Computed net spin moment per atom and formation energy for crystals that contain cobalt

The table we put together listed the net spin moment per atom and formation energy of 12 crystals that contain cobalt, all calculated with vdW-DF-cx in VASP. Calculations of this sort did not show which of these crystals can be made, and some of them have only ever existed on paper.

\begin{tabular}{lrrr}
\hline
crystal & structure & net moment per atom (μB) & formation energy (eV/atom) \\
\hline
MnCoIrSi & F-43m & 1.3 & -0.412 \\
TiFe2Co2Ni7 & P-4m2 & 0.9 & -0.168 \\
FeCoNiPt & Pmmm & 1.4 & -0.128 \\
Fe2Co3Ni3 & P-4m2 & 1.5 & -0.039 \\
FeCo3Ni3Pt & P-4m2 & 1.2 & -0.035 \\
FeCoNiPd & Pmmm & 1.4 & -0.008 \\
Co3Ni3CuPt & P-4m2 & 0.9 & 0.017 \\
FeCo & Cmmm & 2.1 & 0.017 \\
MnFeCoNi & Pmmm & 1.0 & 0.043 \\
CoNiPtRu & Pmmm & 0.6 & 0.100 \\
MnCo & Cmmm & 1.6 & 0.144 \\
CoRu & Cmmm & 1.0 & 0.421 \\
\hline
\end{tabular}

Knowing the net spin moment per atom of a crystal in this set told us little about its formation energy.